# Calculated volume per atom and band gap of crystals that contain calcium

CP2K was used with PBE to calculate the volume per atom and band gap of 9 crystals that contain calcium. The table gives the results. Unlike the other columns, the mean atomic mass is fixed by the formula. It was not calculated.

```
crystal      structure  volume per atom (Å³)  band gap (eV)  mean atomic mass (u)
SrCa            P4/mmm                 48.38            0.0                 63.85
CaCl2             Pnnm                 29.31            5.3                 36.99
CaSn3       Cu3Au type                 27.74            0.0                 99.05
Ca2Sc2As2C       P-6m2                 23.50            0.0                 47.42
Ca3PN             Pnma                 21.17            1.3                 33.04
CaGaSi3           Fmm2                 19.48            0.0                 38.81
CaTiSeO2          Amm2                 16.79            1.7                 39.78
Ca2ZrTiO6         Amm2                 13.55            3.1                 31.52
CaMgH4          I4_1md                 12.60            2.8                 11.40
```

The volume per atom ranges from 12.60 Å³ for CaMgH4 to 48.38 Å³ for SrCa. Crystals with a higher mean atomic mass mostly have a larger volume per atom as well. Check Ca2Sc2As2C and CaCl2 for yourself. Ca2Sc2As2C has the higher mean atomic mass (47.42 u, against 36.99 u for CaCl2), yet its volume per atom (23.50 Å³) is smaller than that of CaCl2 (29.31 Å³). Another counterexample is CaTiSeO2 compared with Ca3PN. CaTiSeO2 has the higher mean atomic mass (39.78 u vs. 33.04 u). Its volume per atom is smaller (16.79 Å³ vs. 21.17 Å³).